For 11 crystals of two elements, the elastic constant C44 and Debye temperature given in the table were obtained from MACE-MPA-0 calculations performed with MACE 0.3.16.

\begin{tabular}{lrrr}
\hline
crystal & structure & C44 (GPa) & elastic Debye temperature (K) \\
\hline
AlIr & CsCl type & 133.9 & 400 \\
Ge3N4 & I-43d & 126.0 & 590 \\
Ni3Sn & Cu3Au type & 102.6 & 415 \\
MgB2 & P6/mmm & 70.0 & 1010 \\
SiGe3 & P-4m2 & 54.4 & 363 \\
AlCu & NiAs type & 54.2 & 432 \\
YBi & rock salt & 21.0 & 207 \\
LaHg & CsCl type & 20.1 & 136 \\
Ag5Sn & R32 & 18.4 & 177 \\
Ge3Pb & P-6m2 & 11.2 & 182 \\
In4Au & I4\_1/a & 7.2 & 114 \\
\hline
\end{tabular}

Among the crystals in the table, MgB2 has the highest Debye temperature (1010 K), whereas In4Au has the lowest (114 K). Across the table, the elastic constant C44 generally follows the Debye temperature: where the Debye temperature is higher, the elastic constant C44 is usually higher too. For MgB2 and AlIr the tendency does not hold. With 1010 K, the Debye temperature of MgB2 is higher than the 400 K of AlIr, yet its elastic constant C44, 70.0 GPa, is lower than 133.9 GPa.